For 6 crystals that contain copper, the mean nearest-neighbour distance and density were computed at the LDA+U level with Quantum ESPRESSO 7.5. The values are given in the table. Values of the mean atomic mass were taken from the formula of each crystal rather than from the calculations.

| crystal | structure | mean atomic mass (u) | mean nearest-neighbour distance (Å) | density (g/cm³) |
|---|---|---|---|---|
| AlCuTe2 | P3m1 | 86 | 2.546 | 5.3 |
| CuBr | zinc blende | 72 | 2.412 | 5.5 |
| GaCuSe2 | I-42d | 73 | 2.384 | 5.7 |
| Ga2CuAgSe4 | I-4 | 78 | 2.414 | 5.8 |
| CuI | zinc blende | 95 | 2.561 | 6.1 |
| TaCu3As2I2 | Cmm2 | 97 | 2.440 | 6.9 |

Across the table, the mean atomic mass and the mean nearest-neighbour distance mostly increased together. The tendency did not hold for GaCuSe2 compared with CuBr: with a higher mean atomic mass (73 u against 72 u), GaCuSe2 had a smaller mean nearest-neighbour distance, 2.384 Å against 2.412 Å. The largest mean nearest-neighbour distance in the table was found for CuI, at 2.561 Å, and the smallest for GaCuSe2, at 2.384 Å.